## Change in volume per atom and substitution energy in a set of point defects in crystals that contain titanium

The values in the following table are change in volume per atom and substitution energy for 10 point defects in crystals that contain titanium, all computed with PET-OMAD-S in UPET 0.3.1.

```
crystal     crystal structure                      defect  change in volume (%)  substitution energy (eV)
TiAl4Cu                I4/mmm  Si-doped, cell of 24 atoms                 -1.08                      -0.6
Ti4Al2CN                P-3m1  Sn-doped, cell of 32 atoms                  0.83                      -0.2
HfTi3Si4                   Pm  Sc-doped, cell of 32 atoms                  0.16                       0.1
Ti5Si3               P6_3/mcm   V-doped, cell of 48 atoms                 -0.57                       0.1
Ti2Sn                P6_3/mmc  Al-doped, cell of 36 atoms                 -0.69                       0.3
Ti2NbCN2                 P3m1   B-doped, cell of 24 atoms                  0.83                       0.7
Ti3Al5                   Pmmm  Pb-doped, cell of 32 atoms                  1.58                       1.1
TiAlRu2               Heusler  Li-doped, cell of 32 atoms                  0.20                       1.3
Hf2TiNb3N6               P3m1   S-doped, cell of 48 atoms                  2.16                       2.9
ZrTi2N3                I4/mmm  Na-doped, cell of 30 atoms                  0.89                       2.9
```

Of all entries, S-doped Hf2TiNb3N6 shows the largest change in volume per atom (2.16 %) and Si-doped TiAl4Cu the smallest (-1.08 %). Broadly, a higher substitution energy comes with a larger change in volume per atom in this table, although the pattern is not strict. Al-doped Ti2Sn and Sn-doped Ti4Al2CN go against this tendency. Al-doped Ti2Sn has the higher substitution energy (0.3 eV against -0.2 eV), yet its change in volume per atom is smaller (-0.69 % against 0.83 %). Averaged over the 4 crystals that contain nitrogen, the change in volume per atom is 1.18 %. For the rest it is -0.07 %.